For this exercise we computed the volume per atom and density of 9 crystals of space group P2/m that contain nickel with EAM, using LAMMPS, and collected the results in the following table. The mean atomic mass in the table is not a result of the calculations, since it follows directly from the chemical formula.

| crystal | volume per atom (Å³) | mean atomic mass (u) | density (g/cm³) |
|---|---|---|---|
| FeNi2Pt | 11.734 | 92.08 | 13.0 |
| CoNiPt2 | 12.787 | 126.95 | 16.5 |
| Co5NiCu2 | 11.269 | 60.06 | 8.8 |
| Co3Ni4Pt | 11.257 | 75.83 | 11.2 |
| CoNi2Pt3 | 12.702 | 126.93 | 16.6 |
| Fe7Co5Ni2 | 11.416 | 57.35 | 8.3 |
| Fe2CoNi | 11.430 | 57.33 | 8.3 |
| NiCu2Ag | 13.339 | 73.41 | 9.1 |
| FeNi3 | 10.548 | 57.98 | 9.1 |

Crystals with a higher density tend to have a higher mean atomic mass as well. Not every pair follows the trend. Compare CoNi2Pt3 and CoNiPt2: the density is 16.6 g/cm³ for CoNi2Pt3 and 16.5 g/cm³ for CoNiPt2, while the mean atomic mass is 126.93 u and 126.95 u, so here the mean atomic mass is lower for the crystal whose density is higher. Grouping the crystals gives the following means for the density: 14.3 g/cm³ for the 4 that contain platinum, and 8.7 g/cm³ for the remainder.